For 17 crystals that contain indium I ran PET-OMat-S calculations in UPET. The table gives the resulting formation energy, mean nearest-neighbour distance and density. The mean atomic mass is not a calculated result. It follows from the formula. Calculations of this kind do not show whether all of these crystals can be made. Some exist only on paper.

| crystal | formation energy (eV/atom) | mean nearest-neighbour distance (Å) | mean atomic mass (u) | density (g/cm³) |
|---|---|---|---|---|
| InPd2BiSb2 (R3m) | −0.3027 | 2.8318 | 130.0 | 8.8 |
| GaIn (C2/m) | 0.0411 | 3.0401 | 92.3 | 6.5 |
| Al5InAs6 (P31m) | −0.4330 | 2.4935 | 58.3 | 4.0 |
| Al5In3P4N4 (Cm) | −0.4603 | 2.1088 | 41.2 | 4.0 |
| Al2InSb2As (Imm2) | −0.2072 | 2.5903 | 81.2 | 4.5 |
| In4BiSb3 (Cm) | −0.0753 | 2.8830 | 129.2 | 5.7 |
| In2Si (antifluorite) | 0.1788 | 2.9377 | 85.9 | 5.5 |
| In3Ag5 (P-3m1) | 0.0408 | 2.9675 | 110.5 | 8.7 |
| Al2Ga3In3P8 (C2) | −0.3922 | 2.4159 | 53.5 | 3.9 |
| AlGaIn2Se6 (R3) | −0.5111 | 2.6137 | 80.0 | 5.5 |
| InCuTe2 (R-3m) | −0.1308 | 2.8712 | 108.4 | 7.1 |
| ScGaIn2N4 (P-42m) | −0.4824 | 2.0620 | 50.0 | 5.7 |
| Al4Ga3In (Pm) | 0.0850 | 2.8413 | 54.0 | 4.7 |
| InPd3 (I4/mmm) | −0.4585 | 2.8162 | 108.5 | 11.0 |
| Al2GaIn5S8 (C2) | −0.6319 | 2.4911 | 59.6 | 4.0 |
| In3SbP2 (Pm) | −0.1542 | 2.6229 | 88.0 | 4.9 |
| Li3GaIn (R3m) | −0.3146 | 2.7471 | 41.1 | 4.0 |

Crystals with a larger mean nearest-neighbour distance mostly have a higher formation energy too. AlGaIn2Se6 and Al2Ga3In3P8 go against this. AlGaIn2Se6 has the larger mean nearest-neighbour distance (2.6137 Å against 2.4159 Å), yet its formation energy is lower: −0.5111 eV/atom against −0.3922 eV/atom. I see one more departure in InPd3 and Al2InSb2As. Although InPd3 has the larger mean nearest-neighbour distance at 2.8162 Å (Al2InSb2As: 2.5903 Å), the formation energy of InPd3 is lower, at −0.4585 eV/atom compared with −0.2072 eV/atom for Al2InSb2As. The formation energy ranges from −0.6319 eV/atom for Al2GaIn5S8 to 0.1788 eV/atom for In2Si.